## Table of distance to the site's neighbours and change in volume per atom for point defects in crystals that contain titanium

MACE calculations with MACE-MPA-0 supplied the distance to the site's neighbours and change in volume per atom of the 10 point defects in crystals that contain titanium tabulated below.

```
crystal     crystal structure                                                              defect  mean distance to neighbours (Å)  change in volume (%)
Ti2GaC               P6_3/mmc                                          Cd-doped, cell of 32 atoms                             3.00                   1.3
Hf2TiCN2                P-3m1                                          Nb-doped, cell of 24 atoms                             2.27                  −0.8
Sc2Ti2O7                 C2/m                                                            16.7% Mg                             2.17                  −0.5
Ti2CrN3                 P-3m1                                                               25% W                             2.18                   1.3
TiTa5C6                  Cmmm                                                            8.33% Ge                             2.43                   4.8
Ti2CN                    R-3m                                                             14.3% P                             2.31                   3.7
MgTiBi2S6                  R3                                          Cd-doped, cell of 30 atoms                             2.76                  −2.0
TiSiC2                    R3m  Sc-doped, −1% biaxial strain in the (0001) plane, cell of 64 atoms                             2.20                   0.6
Zr2HfTiSi4                 Pm                                                            12.5% Nb                             2.74                  −0.8
ZrTi4N5                  Immm                                                            12.5% Bi                             2.43                   8.3
```

Cd-doped Ti2GaC shows the largest distance to the site's neighbours in the table (3.00 Å), while Sc2Ti2O7 with 16.7% Mg shows the smallest (2.17 Å). No clear relation between change in volume per atom and distance to the site's neighbours appears in this table. Split by whether they contain nitrogen, the crystals give mean distances to the site's neighbours of 2.30 Å for the 4 that do and 2.55 Å for the others.